Defect formation energy and maximum gap near the Fermi level for fluorine vacancies

For 11 fluorine vacancies, the table shows defect formation energy and maximum gap near the Fermi level. These are results of PBEsol calculations run in GPAW.

| crystal | crystal structure | defect | defect formation energy (eV) | max. gap near the Fermi level (eV) |
|---|---|---|---|---|
| CaF2 | fluorite | F vacancy, cell of 47 atoms | 6.6 | 5.6 |
| Sr3CaHF7 | Amm2 | F vacancy (site 2 of 5), cell of 23 atoms | 6.6 | 2.9 |
| SrCaF4 | R-3m | F vacancy (10-fold site), cell of 23 atoms | 6.5 | 5.4 |
| K2Na3F5 | R-3m | F vacancy (site 2 of 3), cell of 29 atoms | 6.4 | 4.9 |
| Mg3CdF8 | Cmmm | F vacancy (next to 3 Mg), cell of 23 atoms | 6.3 | 4.3 |
| Mg3ZnF8 | Immm | F vacancy (site 2 of 3), cell of 35 atoms | 6.0 | 3.3 |
| Rb2CaZnF6 | P4/mmm | F vacancy (next to 1 Zn), cell of 29 atoms | 5.6 | 2.8 |
| Mg3NiF8 | P2/m | F vacancy (site 3 of 4), cell of 23 atoms | 4.4 | 0.7 |
| Cs2MnF6 | Fm-3m | F vacancy, cell of 35 atoms | 3.3 | 1.0 |
| CuSnF6 | P-1 | F vacancy (site 3 of 3), cell of 31 atoms | 3.0 | 0.9 |
| Rb4VGaF12 | P-3m1 | F vacancy (1-fold site), cell of 35 atoms | 3.0 | 1.5 |

A larger maximum gap near the Fermi level tends to go with a higher defect formation energy, though not in every case. The F vacancy in K2Na3F5 goes against this. Its maximum gap near the Fermi level is larger than that of the F vacancy in Sr3CaHF7 (4.9 eV against 2.9 eV), yet its defect formation energy is lower (6.4 eV against 6.6 eV). Among the crystals, the 4 that contain calcium average 4.2 eV in maximum gap near the Fermi level. The others average 2.4 eV.